## Minimum direct gap and surface energy relative to the bulk and H2 of films that contain germanium

Calculated values of minimum direct gap and surface energy relative to the bulk and H2 for 7 films that contain germanium are collected in the table. The calculations used PBEsol in VASP 6.6.1.

```
crystal          crystal structure             film  minimum direct gap (eV)  surface energy against bulk and H2 (J/m²)
SiGeSn2(11-20)                 R3m  4.3 Å, H-capped                      1.9                                       0.35
Si3GeSn2(11-20)               P3m1  6.2 Å, H-capped                      1.4                                       0.24
Si2Ge3Sn(010)                   Cm  8.1 Å, H-capped                      1.1                                       0.27
SiGe(100)                    I-4m2  5.9 Å, H-capped                      1.3                                       0.25
SiGe5(100)                    Imm2  6.0 Å, H-capped                      1.4                                       0.30
Si3Ge(11-20)                   R3m  9.7 Å, H-capped                      0.9                                       0.21
SiGe2Sn(010)                  Fmm2  4.9 Å, H-capped                      1.7                                       0.41
```

Crystals with a higher surface energy relative to the bulk and H2 mostly have a larger minimum direct gap as well, though not without exceptions. Si2Ge3Sn(010) runs against this: its surface energy relative to the bulk and H2 is higher than that of Si3GeSn2(11-20) (0.27 J/m² against 0.24 J/m²), yet its minimum direct gap, 1.1 eV, is smaller than the 1.4 eV of Si3GeSn2(11-20). SiGeSn2(11-20) shows the largest minimum direct gap here (1.9 eV), Si3Ge(11-20) the smallest (0.9 eV). Taking the 4 crystals that contain tin as one group, their mean minimum direct gap is 1.5 eV, against 1.2 eV for the rest.